### Mean nearest-neighbour distance, density and density of states near the Fermi level in a set of crystals of space group P-62m

Here are 6 crystals of space group P-62m. The columns show mean nearest-neighbour distance, density and density of states near the Fermi level. These are calculated values. The method is HSE06, and the program is the unnamed code. The atomic mass column needs no calculation. The formula fixes it.

```
crystal      mean atomic mass (u)  mean nearest-neighbour distance (Å)  density (g/cm³)  DOS within 0.2 eV of the Fermi level (states/eV per atom)
W6Si2Ge                    136.87                               2.5642             15.4                                                       0.36
Pd5Mo                      104.68                               2.7191             11.8                                                       0.57
HfMoSi                     100.84                               2.6179             10.2                                                       0.70
Cu2Si                       51.73                               2.4958              6.9                                                       0.17
Zr3Ti3SiGe2                 65.62                               2.6698              6.1                                                       0.43
Ti6Si2Ge                    46.22                               2.5842              4.9                                                       0.44
```

Compare the density with the mean atomic mass. Crystals with a higher density mostly have a higher mean atomic mass too. This is a tendency, not a rule. Cu2Si and Zr3Ti3SiGe2 break this trend. Cu2Si has the higher density of the two, 6.9 g/cm³ against 6.1 g/cm³. Yet its mean atomic mass is lower: 51.73 u against 65.62 u.

Zr3Ti3SiGe2 has the heavier atoms. Yet it is the less dense of the two. The reason is volume. Each atom of Zr3Ti3SiGe2 takes up 17.78 Å³, against 12.40 Å³ for Cu2Si. Density is mean atomic mass over volume per atom. The extra volume more than makes up for the extra mass. The top value of the density belongs to W6Si2Ge: 15.4 g/cm³. The bottom value belongs to Ti6Si2Ge: 4.9 g/cm³.